For 10 crystals that contain indium, the table gives the minimum direct gaps that mBJ calculations in VASP yield. The crystal structures come from an earlier relaxation with PBE. The calculations do not produce the mean atomic mass. It follows from the formula.

```
crystal,mean atomic mass (u),minimum direct gap (eV)
InAlSb2 (R3m),96,0.9
Y2Sc3In2N7 (Imm2),46,1.9
GaInAs2 (P3m1),84,0.4
GaIn2P3 (P3m1),65,1.4
AlInO3 (P6_3/mmc),38,4.3
Sc2Al2InN5 (C2/m),33,2.4
Sc6InN7 (C2/m),34,2.0
Sc2GaInSe6 (R3),75,1.1
Ga2In3N5 (R-3m),55,1.4
GaInSbAs (R3m),95,0.3
```

- The minimum direct gap ranges from 0.3 eV for GaInSbAs to 4.3 eV for AlInO3.
- As a rule, the minimum direct gap is smaller where the mean atomic mass is higher.
- Compare InAlSb2 with GaInAs2: the mean atomic mass is 96 u for InAlSb2 and 84 u for GaInAs2, while the minimum direct gap is 0.9 eV and 0.4 eV. So the crystal with the higher mean atomic mass here has the larger minimum direct gap.
- On average, the minimum direct gap is 0.9 eV for the 5 crystals that contain gallium and 2.3 eV for the rest.

Some of these crystals exist only on paper, and calculations like these cannot show whether all of them can be made.